Table of change in volume per atom and density of states near the Fermi level for germanium-doped crystals that contain nitrogen

The table below gives the change in volume per atom and density of states near the Fermi level of 11 germanium-doped crystals that contain nitrogen, calculated with PBEsol in VASP.

| crystal | crystal structure | defect | change in volume (%) | DOS within 0.4 eV of the Fermi level (states/eV per atom) |
|---|---|---|---|---|
| AlGa3P2N2 | P3m1 | Ge-doped, cell of 32 atoms | 4.31 | 0.144 |
| YIn3N4 | Pm-3m | Ge-doped, cell of 32 atoms | 4.99 | 0.238 |
| AlIn2PN2 | P3m1 | Ge-doped, cell of 36 atoms | 0.52 | 0.126 |
| AlGaPN | Pm | Ge-doped, cell of 32 atoms | 4.11 | 0.127 |
| In2AsN | P-4m2 | Ge-doped, cell of 32 atoms | 0.09 | 0.245 |
| Ti2CN | P4/mmm | Ge-doped, cell of 32 atoms | 4.16 | 0.337 |
| HfTiN2 | Pmmn | Ge-doped, cell of 32 atoms | 1.17 | 0.329 |
| TaMoCN | R3m | Ge-doped, cell of 28 atoms | 4.37 | 0.394 |
| Ga2PN | R3m | Ge-doped, cell of 28 atoms | 0.58 | 0.141 |
| Ti2AlN | P6_3/mmc | Ge-doped, cell of 32 atoms | −0.55 | 0.435 |
| Ga4As3N | P-43m | Ge-doped, cell of 32 atoms | 0.14 | 0.174 |

The values of change in volume per atom span the interval between Ge-doped Ti2AlN, with −0.55 %, and Ge-doped YIn3N4, with 4.99 %. Judged from this table, change in volume per atom and density of states near the Fermi level are not related in any obvious manner. Compare Ge-doped AlGa3P2N2 and Ge-doped TaMoCN: the change in volume per atom differs little (4.31 % against 4.37 %), while the density of states near the Fermi level differs markedly (0.144 states/eV per atom against 0.394 states/eV per atom).